We calculated the density, mean nearest-neighbour distance, minimum optical phonon frequency and maximum zone-centre phonon frequency without LO shift of 15 crystals that contain hafnium. The method was PET-OMat-S, and the program was UPET 0.3.1. The results are in the table.

```
crystal,structure,density (g/cm³),mean nearest-neighbour distance (Å),min. optical phonon at Γ (cm⁻¹),"max. phonon at Γ, no LO shift (cm⁻¹)"
ZrHfSi8C10,Cm,4.43,1.9179,125.39,843
HfNb3O8,C222,6.23,2.0460,-241.04,748
Hf2Ti4C5,R-3m,7.26,2.1273,91.37,727
Hf2MoSiN4,P4mm,10.18,2.0986,-373.52,720
Ca2Hf2S3O3,Fmm2,5.40,2.2617,-91.25,710
HfTaNb2C4,R3m,10.60,2.2522,94.90,668
HfFe2PbO6,R3,7.90,2.0502,76.78,625
ZrHfNb3N5,Imm2,9.01,2.2264,-154.60,565
ZrHf2WN4,P2/m,12.54,2.2322,-111.77,556
HfCoWSi2,I-4m2,10.49,2.4645,73.93,517
HfTi5Sn4,P4/m,7.40,2.7888,74.43,265
Hf4Ni7Ge6,Im-3m,10.53,2.5367,35.06,257
HfPtGe,half-Heusler,12.60,2.6732,161.07,172
Hf3Nb4,Fmm2,10.81,2.8427,-49.91,167
ZrHfIn6,I4mm,8.68,3.1119,50.27,163
```

A larger mean nearest-neighbour distance generally went with a lower maximum zone-centre phonon frequency without LO shift. This was a tendency, not a strict rule. Ca2Hf2S3O3 went against this. Its mean nearest-neighbour distance was larger than that of ZrHfNb3N5 (2.2617 Å against 2.2264 Å). Yet its maximum zone-centre phonon frequency without LO shift was higher: 710 cm⁻¹ against 565 cm⁻¹. ZrHfIn6 had the largest mean nearest-neighbour distance in the table, 3.1119 Å. ZrHfSi8C10 had the smallest, 1.9179 Å. We read the negative entries in the table as imaginary frequencies. Where they appeared, the structure was not stable in this form.